Table of Drude plasma energy, volume per atom and lattice parameter c for crystals of the NiAs type that contain arsenic

The table below lists the Drude plasma energy, volume per atom and lattice parameter c of 6 crystals of the NiAs type that contain arsenic, all calculated with PBEsol in the unnamed code.

```
crystal  Drude plasma energy (eV)  volume per atom (Å³)   c (Å)
VAs                         2.746                 14.60  6.5295
ZrAs                        3.800                 20.26  6.6277
NbAs                        2.458                 17.32  6.9658
NiAs                        6.484                 13.87  4.9474
CoAs                        5.742                 13.20  4.9502
TiAs                        3.433                 17.08  6.0812
```

A larger lattice parameter c usually goes together with a lower Drude plasma energy in this table. A case that does not fit is that of ZrAs and VAs. The lattice parameter c is 6.6277 Å for ZrAs and 6.5295 Å for VAs, and the Drude plasma energy is 3.800 eV and 2.746 eV, so the crystal with the larger lattice parameter c here has the higher Drude plasma energy.